### Maximum atomic spin moment and surface energy in films that contain nickel

The following table contains the maximum atomic spin moment and surface energy of 9 films that contain nickel. None of the values are measured. They were obtained from calculations with LDA in SIESTA.

```
crystal        crystal structure    film  max. spin moment of an atom (μB)  surface energy (J/m²)
FeNi4(001)                  Immm   6.1 Å                               2.5                    3.4
FeNi(100)                   Pmmn   7.5 Å                               2.9                    3.3
Ni6Pt(100)                  C2/m   9.9 Å                               0.7                    3.3
MnCoNi2(110)                Pmmm   5.9 Å                               3.3                    3.0
FeNiPd(010)                 Imm2   5.3 Å                               3.1                    2.9
FeCoNi(100)                 C2/m  17.8 Å                               1.9                    2.8
CoNi2(0001)            CdI2 type   6.0 Å                               1.7                    2.8
CoNi2Pd3(100)               C2/m  19.2 Å                               1.9                    2.0
MnNi2Sb(110)             Heusler   6.2 Å                               3.6                    1.6
```

Among the crystals in the table, MnNi2Sb(110) has the largest maximum atomic spin moment, at 3.6 μB, and Ni6Pt(100) the smallest, at 0.7 μB. The maximum atomic spin moment does not follow the surface energy in any evident way here.